### Band gaps of crystals that contain gallium

The band gaps listed here for 6 crystals that contain gallium are calculated values. We obtained them with LDA in VASP. All crystal structures were first relaxed with rev-vdW-DF2, and the calculations were then done on those structures. The mean atomic mass is included for reference. It follows from the formula and involves no calculation of the crystal.

```
crystal,structure,band gap (eV),mean atomic mass (u)
GaAlN2,Pmma,1.472,31
GaGe2SbS5,P3m1,0.248,55
GaInSe2,P3m1,0.185,86
GaInSe2,P4/ncc,0.000,86
Ga2Ge2Te5,P-3m1,0.000,103
GaInSe2,I4cm,0.000,86
```

Averaging the band gap over the 3 crystals that contain indium gives 0.062 eV. The same average over the other crystals gives 0.573 eV. The mean atomic mass and the band gap mostly move in opposite directions: a higher mean atomic mass usually comes with a smaller band gap.